Below are the maximum zone-centre phonon frequency without LO shift and transverse speed of sound for 11 crystals of space group Amm2 that contain aluminium. All values come from PBEsol calculations that I ran in VASP 6.6.1.

| crystal | max. phonon at Γ, no LO shift (cm⁻¹) | transverse speed of sound (km/s) |
|---|---|---|
| AlAgTe2 | 338.1 | 1.528 |
| AlGaIn2Sb3As | 298.3 | 2.183 |
| Al2In2SbAs3 | 338.5 | 2.462 |
| Al3GaSb4 | 331.4 | 2.544 |
| Al3InSb2As2 | 338.4 | 2.587 |
| Al4Sb3As | 347.8 | 2.731 |
| AlB3Sb4 | 575.7 | 3.100 |
| Al4As3P | 399.9 | 3.478 |
| TiTaAl4 | 369.4 | 3.805 |
| Al2B2AsP3 | 650.7 | 4.765 |
| AlGaB2N4 | 939.8 | 6.377 |

AlGaB2N4 has the highest transverse speed of sound in the table, at 6.377 km/s, and AlAgTe2 the lowest transverse speed of sound, at 1.528 km/s. The data show a positive link between maximum zone-centre phonon frequency without LO shift and transverse speed of sound, although some crystals may not follow it. An example against the trend: AlB3Sb4 has a higher maximum zone-centre phonon frequency without LO shift than TiTaAl4, 575.7 cm⁻¹ compared with 369.4 cm⁻¹, and still a lower transverse speed of sound, 3.100 km/s compared with 3.805 km/s. Crystals that contain boron (3 of them) average 4.747 km/s in transverse speed of sound, while the remaining ones average 2.665 km/s.